# Table of band gaps for crystals of three elements

The table below lists the band gaps of 7 crystals of three elements, as calculated with rev-vdW-DF2+U in VASP 6.6.1. The structures used here had previously been relaxed with r2SCAN. The column of mean atomic mass followed from the formula alone and was not part of the calculated results.

| crystal | structure | band gap (eV) | mean atomic mass (u) |
|---|---|---|---|
| MgSiO3 | Imm2 | 4.78 | 20 |
| Ti3VO8 | Cm | 1.73 | 27 |
| ZnSiO3 | Imm2 | 2.89 | 28 |
| TiRuO3 | R3c | 0.73 | 39 |
| Sr4Fe4O11 | Cmmm | 0.00 | 39 |
| CuSbS2 | Pnma | 1.05 | 62 |
| RuBiO3 | R3c | 0.00 | 72 |

A smaller band gap was usually found in the crystals whose mean atomic mass was higher. One exception was CuSbS2, whose mean atomic mass of 62 u was higher than the 39 u of Sr4Fe4O11, while its band gap, 1.05 eV, was larger than that of Sr4Fe4O11, 0.00 eV.